# Table of density and volume per atom for crystals that contain selenium

This table gives 17 crystals that contain selenium with their density and volume per atom, calculated in VASP with PBE. Mean atomic mass is not a calculated result. It follows from the formula.

| crystal | density (g/cm³) | volume per atom (Å³) | mean atomic mass (u) |
|---|---|---|---|
| Sb2Se5 (P-3m1) | 5.10 | 29.7 | 91.20 |
| Hg2Se (P-3m1) | 10.33 | 25.7 | 160.05 |
| SbSe5 (P4mm) | 4.90 | 29.2 | 86.10 |
| Be2Se (P2/c) | 3.92 | 13.7 | 32.33 |
| Pb3Te2Se (P1) | 7.84 | 33.7 | 159.30 |
| Ge3Se2 (R-3m) | 5.80 | 21.5 | 75.17 |
| SnSe3 (Cu3Au type) | 6.38 | 23.1 | 88.91 |
| ZnBe2Te2Se (Cmmm) | 5.12 | 22.6 | 69.60 |
| Y3Se2 (R-3m) | 5.29 | 26.6 | 84.93 |
| Mg5Se (P-3m1) | 2.27 | 24.4 | 33.42 |
| InSe (P1) | 4.79 | 33.6 | 96.90 |
| ZrHfSe3 (R-3) | 7.13 | 23.6 | 101.33 |
| Tl2Se (P4/mmm) | 6.98 | 38.7 | 162.58 |
| BeSe (P6_3/mmc) | 3.27 | 22.3 | 43.99 |
| Si3Se2 (Pmmm) | 3.65 | 22.0 | 48.44 |
| BaCd3Se4 (P-6m2) | 5.75 | 28.5 | 98.81 |
| Ca2Se (antifluorite) | 3.01 | 29.3 | 53.04 |

The largest volume per atom belongs to Tl2Se (38.7 Å³), the smallest volume per atom to Be2Se (13.7 Å³). On the whole, volume per atom follows mean atomic mass: the higher the mean atomic mass, the larger the volume per atom, with exceptions. ZrHfSe3 and Ca2Se go against this: ZrHfSe3 has the higher mean atomic mass (101.33 u against 53.04 u) but the smaller volume per atom (23.6 Å³ against 29.3 Å³). Mean volume per atom: 19.5 Å³ for the 3 crystals that contain beryllium, 27.8 Å³ for the others.